Computed mean nearest-neighbour distance, density and effective hole mass for crystals of four elements

The table below lists the mean nearest-neighbour distance, density and effective hole mass of 9 crystals of four elements, which I calculated with r2SCAN in VASP.

| crystal | structure | mean nearest-neighbour distance (Å) | density (g/cm³) | hole mass (mₑ) |
|---|---|---|---|---|
| YAl2GaO6 | R3 | 1.933 | 5.125 | 2.286 |
| Mg2TiGeO6 | C2/m | 1.944 | 4.680 | 1.012 |
| ZrTiGe2O6 | P4mm | 1.977 | 4.808 | 0.688 |
| Lu2YAlO6 | R-3 | 2.016 | 7.578 | 2.057 |
| LiYSO | P3m1 | 2.169 | 3.376 | 0.869 |
| ZnAlPS | R3m | 2.317 | 3.228 | 0.389 |
| Al2Ga5InAs8 | Cm | 2.461 | 4.944 | 0.168 |
| Al3GaSbAs3 | Amm2 | 2.487 | 4.216 | 0.218 |
| Sr6Si2SO | C2/m | 2.724 | 3.522 | 0.281 |

YAl2GaO6 has the largest effective hole mass in the table, at 2.286 mₑ, while the smallest effective hole mass, 0.168 mₑ, belongs to Al2Ga5InAs8. There is a general tendency for the mean nearest-neighbour distance to be smaller when the effective hole mass is larger. The tendency does not hold for Sr6Si2SO and Al2Ga5InAs8. The effective hole mass of Sr6Si2SO is larger (0.281 mₑ, against 0.168 mₑ for Al2Ga5InAs8). Its mean nearest-neighbour distance is larger (2.724 Å, against 2.461 Å).